## A table of crystals that contain selenium with band gaps

Here are 7 crystals that contain selenium. We calculated their band gaps with DD-r2SCANH, using VASP 6.6.1. The geometries here were relaxed with PBEsol first. These calculations used them as they were. Don't count the mean atomic mass as a result. It comes from the formula alone.

```
crystal             mean atomic mass (u)  band gap (eV)
ZnSe (zinc blende)                  72.2            2.8
GeSe2 (I-42d)                       76.9            2.6
ZnCdSe2 (R3m)                       83.9            1.9
GeSnSe4 (I-4)                       84.5            2.4
ZnCd3Se4 (P-43m)                    89.8            1.9
SnSe2 (Fdd2)                        92.2            2.3
CdSe (zinc blende)                  95.7            1.6
```

Now compare the mean atomic mass with the band gap. A higher mean atomic mass mostly comes with a smaller band gap. But look at SnSe2 and ZnCdSe2. SnSe2 has the higher mean atomic mass, 92.2 u against 83.9 u. Yet its band gap is larger: 2.3 eV against 1.9 eV.